**Electron affinity, ionisation energy and band gap across a set of films with (001) faces that contain germanium**

Below are electron affinity, ionisation energy and band gap for 10 films with (001) faces that contain germanium. Every value is a calculated result. The calculations used PBEsol and were run in VASP. The structures used here come from a prior relaxation with PBE.

| crystal | crystal structure | film | electron affinity (eV) | ionisation energy (eV) | band gap (eV) |
|---|---|---|---|---|---|
| GeSnO4(001) | P2_1/c | 10.3 Å | 6.21 | 7.23 | 1.0 |
| GeO2(001) | P4_2/mnm | 5.8 Å | 6.00 | 8.15 | 2.2 |
| MgGeO3(001) | C2/c | 10.3 Å | 4.65 | 6.67 | 2.0 |
| SiGeO4(001) | P2_1/c | 7.0 Å | 4.37 | 7.25 | 2.9 |
| HfGeO4(001) | I4_1/a | 10.6 Å | 4.20 | 7.60 | 3.4 |
| GeTe(001) | Pnma | 4.3 Å | 4.04 | 4.63 | 0.6 |
| SiGe(001) | Pmma | 22.4 Å, H-capped | 3.90 | 4.52 | 0.6 |
| Si3Ge(001) | P2/m | 20.3 Å, H-capped | 3.84 | 4.32 | 0.5 |
| SiGe4(001) | C2/m | 16.5 Å, H-capped | 3.80 | 4.56 | 0.8 |
| Ge(001) | P4_32_12 | 7.2 Å, H-capped | 3.76 | 5.15 | 1.4 |

The largest band gap in the table is that of HfGeO4(001), 3.4 eV. The smallest is that of Si3Ge(001), 0.5 eV. In this table, a larger band gap tends to go with a higher ionisation energy. The tendency has exceptions.

Compare MgGeO3(001) with GeSnO4(001). The band gap is 2.0 eV for MgGeO3(001) and 1.0 eV for GeSnO4(001), so it is larger for MgGeO3(001). The ionisation energy is 6.67 eV for MgGeO3(001) and 7.23 eV for GeSnO4(001), which is lower for MgGeO3(001). Averaged over the 5 crystals that contain oxygen, the band gap is 2.3 eV. Averaged over the others, it is 0.8 eV.